A table of change in volume per atom and maximum atomic spin moment for point defects in crystals that contain zinc

Here we have calculated the change in volume per atom and maximum atomic spin moment for 8 point defects in crystals that contain zinc, using r2SCAN+D4 as the method and the unnamed code as the program, and collected the results in a table.

| crystal | crystal structure | defect | change in volume (%) | max. spin moment of an atom (μB) |
|---|---|---|---|---|
| Zn2AsHO5 | P-1 | Si-doped, cell of 36 atoms | -1.72 | 0.204 |
| ZnCN2 | I-42d | Ga-doped, cell of 48 atoms | -0.68 | 0.189 |
| MgZnH4O4 | C2/m | Cu-doped, cell of 40 atoms | -0.29 | 0.713 |
| ZnSe2O5 | Pbcn | N-doped, cell of 32 atoms | 0.20 | 0.472 |
| InGaZnO4 | R3m | Li-doped, cell of 28 atoms | 0.53 | 0.542 |
| Mg2ZnO3 | P-3m1 | Na-doped, cell of 24 atoms | 1.50 | 0.168 |
| Mg2Zn3S5 | R3m | Sb-doped, cell of 40 atoms | 1.61 | 0.234 |
| ZnSiN2 | Pna2_1 | Ag-doped, cell of 32 atoms | 1.78 | 0.266 |

Reading down the column, we find that the maximum atomic spin moment is largest for Cu-doped MgZnH4O4, at 0.713 μB, and smallest for Na-doped Mg2ZnO3, at 0.168 μB. If we compare the maximum atomic spin moment with the change in volume per atom, no clear pattern appears in these data. Averaged over the 5 crystals that contain oxygen, the maximum atomic spin moment is 0.420 μB. For all the other crystals, the average is 0.230 μB.